### Formation energy and mean nearest-neighbour distance across crystals of space group P2_1 that contain germanium

Below are formation energy and mean nearest-neighbour distance of 6 crystals of space group P2_1 that contain germanium. The values come from PBE calculations run in CP2K. Mean atomic mass is not a calculated result. It follows from the formula.

```
crystal   formation energy (eV/atom)  mean atomic mass (u)  mean nearest-neighbour distance (Å)
PdMoGe2                      -0.1469                    87                                2.567
NiRuGe2                      -0.2152                    76                                2.453
CoPtSiGe                     -0.2442                    89                                2.367
Co2SiGe                      -0.2800                    55                                2.341
Ni4Si3Ge                     -0.2909                    49                                2.306
SiGeN2O                      -1.0304                    29                                1.708
```

Every crystal holds the same rank in formation energy as in mean nearest-neighbour distance. Formation energy is highest for PdMoGe2, at -0.1469 eV/atom, and lowest for SiGeN2O, at -1.0304 eV/atom.